# Density, Fermi velocity, density of states near the Fermi level and formation energy across crystals of space group P4mm

Ran 13 crystals of space group P4mm in VASP with rev-vdW-DF2. The table lists the resulting density, Fermi velocity, density of states near the Fermi level and formation energy.

```json
[
  {"crystal": "InAuO2", "density (g/cm³)": 10.1, "mean Fermi velocity (×10⁵ m/s)": 2.207, "DOS within 0.2 eV of the Fermi level (states/eV per atom)": 0.61, "formation energy (eV/atom)": -0.41},
  {"crystal": "Cr2SeS", "density (g/cm³)": 5.1, "mean Fermi velocity (×10⁵ m/s)": 2.370, "DOS within 0.2 eV of the Fermi level (states/eV per atom)": 0.74, "formation energy (eV/atom)": -0.43},
  {"crystal": "Mn2TeSe", "density (g/cm³)": 6.5, "mean Fermi velocity (×10⁵ m/s)": 2.655, "DOS within 0.2 eV of the Fermi level (states/eV per atom)": 0.68, "formation energy (eV/atom)": -0.17},
  {"crystal": "Ni2SeS", "density (g/cm³)": 5.6, "mean Fermi velocity (×10⁵ m/s)": 3.152, "DOS within 0.2 eV of the Fermi level (states/eV per atom)": 1.17, "formation energy (eV/atom)": -0.30},
  {"crystal": "TiTaRhRu", "density (g/cm³)": 11.9, "mean Fermi velocity (×10⁵ m/s)": 3.660, "DOS within 0.2 eV of the Fermi level (states/eV per atom)": 0.82, "formation energy (eV/atom)": -0.55},
  {"crystal": "TaCuRhRu", "density (g/cm³)": 13.1, "mean Fermi velocity (×10⁵ m/s)": 3.897, "DOS within 0.2 eV of the Fermi level (states/eV per atom)": 0.44, "formation energy (eV/atom)": -0.28},
  {"crystal": "TaAlRhRu", "density (g/cm³)": 11.7, "mean Fermi velocity (×10⁵ m/s)": 4.328, "DOS within 0.2 eV of the Fermi level (states/eV per atom)": 0.60, "formation energy (eV/atom)": -0.65},
  {"crystal": "ZnCdSe2", "density (g/cm³)": 5.5, "mean Fermi velocity (×10⁵ m/s)": 4.437, "DOS within 0.2 eV of the Fermi level (states/eV per atom)": 0.41, "formation energy (eV/atom)": -0.11},
  {"crystal": "AlInPBr", "density (g/cm³)": 4.0, "mean Fermi velocity (×10⁵ m/s)": 4.554, "DOS within 0.2 eV of the Fermi level (states/eV per atom)": 0.38, "formation energy (eV/atom)": -0.27},
  {"crystal": "Cu2AsCl", "density (g/cm³)": 5.2, "mean Fermi velocity (×10⁵ m/s)": 4.903, "DOS within 0.2 eV of the Fermi level (states/eV per atom)": 0.32, "formation energy (eV/atom)": -0.10},
  {"crystal": "AlInPI", "density (g/cm³)": 4.6, "mean Fermi velocity (×10⁵ m/s)": 5.823, "DOS within 0.2 eV of the Fermi level (states/eV per atom)": 0.36, "formation energy (eV/atom)": -0.13},
  {"crystal": "ZnSnTe2", "density (g/cm³)": 5.9, "mean Fermi velocity (×10⁵ m/s)": 5.909, "DOS within 0.2 eV of the Fermi level (states/eV per atom)": 0.41, "formation energy (eV/atom)": -0.04},
  {"crystal": "Sn2TeSe", "density (g/cm³)": 6.7, "mean Fermi velocity (×10⁵ m/s)": 6.067, "DOS within 0.2 eV of the Fermi level (states/eV per atom)": 0.44, "formation energy (eV/atom)": 0.08}
]
```

The Fermi velocity of Sn2TeSe is the highest here, 6.067 ×10⁵ m/s. That of InAuO2 is the lowest, 2.207 ×10⁵ m/s. Crystals with a higher density of states near the Fermi level mostly have a lower Fermi velocity. Not without exceptions.

Not all pairs follow. For Sn2TeSe, density of states near the Fermi level is 0.44 states/eV per atom and Fermi velocity is 6.067 ×10⁵ m/s. For AlInPBr, density of states near the Fermi level is 0.38 states/eV per atom and Fermi velocity is 4.554 ×10⁵ m/s. So the higher density of states near the Fermi level comes with the higher Fermi velocity here. A further exception is Ni2SeS versus InAuO2. Ni2SeS has density of states near the Fermi level 1.17 states/eV per atom and Fermi velocity 3.152 ×10⁵ m/s. InAuO2 has density of states near the Fermi level 0.61 states/eV per atom and Fermi velocity 2.207 ×10⁵ m/s. The higher density of states near the Fermi level goes with the higher Fermi velocity here too.